This entry records band gaps of 11 crystals that contain oxygen. The values were calculated with LDA (VWN), using FLEUR. The crystal structures had been relaxed with LDA beforehand. The mean atomic mass was derived from the formula alone.

```
crystal,band gap (eV),mean atomic mass (u)
TiO (NiAs type),0.00,32
Sr6SnPbO2 (P4/mmm),0.00,88
TiO (P-62m),0.00,32
HfO2 (fluorite),3.68,70
LuScO3 (P3m1),3.53,54
TiO2 (C2/m),2.82,27
ScTaO4 (P-4m2),2.54,48
HfO2 (P4_2/nmc),4.44,70
Sr2RuSnO6 (I4/m),0.00,49
Li2O (Pn-3m),2.84,10
TiO2 (P4_2/mnm),1.83,27
```

The data gave no sign of a clear link between band gap and mean atomic mass.